Each row gives one of 9 crystals that contain ruthenium. The columns hold the volume per atom, Young's modulus, Poisson's ratio and bulk modulus, as calculated with PET-OMAD-S in UPET.

| crystal | structure | volume per atom (Å³) | Young's modulus (GPa) | Poisson's ratio | bulk modulus (GPa) |
|---|---|---|---|---|---|
| Al6CuRu5 | Cmmm | 13.12 | 256.6 | 0.27 | 186 |
| AlRu | CsCl type | 13.15 | 255.6 | 0.29 | 205 |
| RhRu | P4/mmm | 13.40 | 491.2 | 0.23 | 299 |
| RuGe | CsCl type | 13.46 | 225.3 | 0.33 | 217 |
| Ir3Ru | Cu3Au type | 13.86 | 639.2 | 0.21 | 373 |
| PtRu2 | CdI2 type | 13.91 | 397.1 | 0.28 | 296 |
| Hf2AlRu3 | P-3m1 | 15.37 | 253.1 | 0.29 | 199 |
| Sc3Rh2Ru | P-3m1 | 16.00 | 168.4 | 0.30 | 141 |
| CaRu2Ge2 | I4/mmm | 17.68 | 132.9 | 0.30 | 109 |

The Young's modulus and the bulk modulus tend to rise together. Some crystals do not follow this. Compare Al6CuRu5 with RuGe. The Young's modulus of Al6CuRu5 is higher, at 256.6 GPa versus 225.3 GPa. Its bulk modulus, at 186 GPa versus 217 GPa, is lower all the same. The highest bulk modulus here is 373 GPa, for Ir3Ru. The lowest is 109 GPa, for CaRu2Ge2.